**Calculated ionisation energy, band gap and electron affinity of films with (001) faces**

In this experiment the ionisation energy, band gap and electron affinity of 8 films with (001) faces were computed with HSE06@PBE, and GPAW 26.7.0 was used for all runs. The table collects the results. The structures used here had been relaxed beforehand with a different method, PBEsol.

| crystal | crystal structure | film | ionisation energy (eV) | band gap (eV) | electron affinity (eV) |
|---|---|---|---|---|---|
| SnSO(001) | P2_13 | 5.7 Å | 6.77 | 1.45 | 5.317 |
| CaMgO4(001) | P2_1/c | 10.3 Å | 5.95 | 4.93 | 1.021 |
| TaInO4(001) | – | 8 Å, O at the surface | 7.84 | 4.31 | 3.528 |
| TaAgS3(001) | Pnma | 18.4 Å | 6.28 | 1.42 | 4.862 |
| PbI2(001) | rutile | 7.1 Å | 6.02 | 2.25 | 3.761 |
| CsCl(001) | rock salt | 6.9 Å | 6.77 | 5.88 | 0.896 |
| Bi2O3(001) | Pccn | 5.6 Å | 7.22 | 2.53 | 4.690 |
| Na3Li2Cl5(001) | – | 14 Å, Li at the surface | 8.16 | 6.26 | 1.898 |

The band gap spans from 1.42 eV for TaAgS3(001) to 6.26 eV for Na3Li2Cl5(001). The electron affinity and the band gap move mostly in opposite directions: a larger electron affinity usually goes with a smaller band gap. SnSO(001) and TaAgS3(001) go against this tendency: SnSO(001) has the larger electron affinity (5.317 eV against 4.862 eV), yet its band gap is larger, 1.45 eV against 1.42 eV.